This table collects calculated maximum shift of a host atom and defect formation energy for 8 point defects in crystals that contain oxygen, obtained with PET-OMat-S in UPET 0.3.1.

| crystal | crystal structure | defect | max. shift of a host atom (Å) | defect formation energy (eV) |
|---|---|---|---|---|
| ScAl2GaO6 | R3 | Ga vacancy, cell of 39 atoms | 0.454 | 7.9 |
| Zn2Al3GaO8 | Cm | Zn vacancy (site 1 of 2), cell of 27 atoms | 0.165 | 5.5 |
| Mg6ZnO7 | C2/m | Zn-on-Mg antisite (site 2 of 3), cell of 42 atoms | 0.032 | 2.8 |
| Ge4SN4O | Cm | N vacancy (site 2 of 2), cell of 29 atoms | 0.212 | 2.4 |
| SiO2 | C2 | H interstitial, cell of 25 atoms | 0.035 | 2.3 |
| MgSnO3 | R-3 | Mg-on-Sn antisite, cell of 40 atoms | 0.088 | 2.0 |
| MgRh2O4 | spinel | Rh vacancy, cell of 27 atoms | 0.262 | 1.0 |
| PbSb2O6 | P-31m | H interstitial, cell of 28 atoms | 0.259 | 0.3 |

The maximum shift of a host atom does not follow the defect formation energy in any clear way here. Of all entries, the Ga vacancy in ScAl2GaO6 has the highest defect formation energy, 7.9 eV, and the H interstitial in PbSb2O6 the lowest, 0.3 eV. Each defect is neutral, and its energy is defined by exchange of atoms with the pure elements.